We begin with a table of 13 crystals that contain tungsten. It shows the density, volume per atom and density of states near the Fermi level of each crystal, calculated in Quantum ESPRESSO with PBEsol.

```
crystal           density (g/cm³)  volume per atom (Å³)  DOS within 0.2 eV of the Fermi level (states/eV per atom)
WMoSi4 (C2/m)               8.160                 13.30                                                       0.08
HfTiWSi6 (P2)               7.502                 14.23                                                       0.25
WSO (Cmmm)                  9.096                 14.11                                                       0.37
NbW4 (R-3m)                17.232                 15.96                                                       0.39
NbWO5 (Amm2)                6.287                 13.46                                                       0.44
TaWMo3As5 (P3m1)           10.588                 16.11                                                       0.46
AlW (Cmm2)                 11.411                 15.34                                                       0.50
Nb2W2C3 (I4/mmm)           11.889                 11.76                                                       0.50
TiAlW2 (P4/mmm)            11.904                 15.43                                                       0.68
WMo4 (R-3m)                11.957                 15.77                                                       0.83
VW (I4_1/amd)              13.552                 14.38                                                       0.91
CoCuW2 (P4/mmm)            15.431                 13.19                                                       0.95
Ni2WSn (Heusler)           12.580                 13.86                                                       1.11
```

In most cases, a crystal whose density is higher also has a density of states near the Fermi level that is higher. The trend does not hold for NbW4 and TiAlW2. Although the density of NbW4 is higher (17.232 g/cm³ compared with 11.904 g/cm³), its density of states near the Fermi level of 0.39 states/eV per atom is lower than the 0.68 states/eV per atom of TiAlW2.